Calculations with PBEsol in the unnamed plane-wave code gave the change in volume per atom and distance to the site's neighbours of the 10 point defects in crystals that contain lead listed here.

```
crystal       crystal structure                      defect  change in volume (%)  mean distance to neighbours (Å)
PbSe2                    I4/mcm  In-doped, cell of 24 atoms                 -0.92                            3.107
Ta3Pb                     Pm-3n                    8.33% Nb                 -0.03                            3.088
FePdPb4                    I422                    12.5% Cu                  0.40                            2.934
Pb2SeS                   P4/mmm  Ag-doped, cell of 32 atoms                 -2.34                            2.910
Pb3SeS2                    C2/m                    8.33% Bi                 -0.17                            2.904
CdPbTeS                     R3m                    7.69% As                 -0.94                            2.865
Ti3PbO7                  P2_1/m  Sn-doped, cell of 44 atoms                 -0.39                            2.394
BaSn2PbO6                  Amm2                     16.7% F                 10.83                            2.343
CaMo2PbO8                   I-4  Nb-doped, cell of 24 atoms                 -3.51                            1.866
Zr3Ti2Pb5O15                 Cm  Al-doped, cell of 25 atoms                 -0.63                            1.851
```

At 3.107 Å, In-doped PbSe2 showed the largest distance to the site's neighbours of the table. Al-doped Zr3Ti2Pb5O15 showed the smallest distance to the site's neighbours, at 1.851 Å. In these results, change in volume per atom and distance to the site's neighbours did not appear to be related in any clear way. Of the entries, 4 contain oxygen. Their mean distance to the site's neighbours was 2.114 Å, compared with 2.968 Å for the others.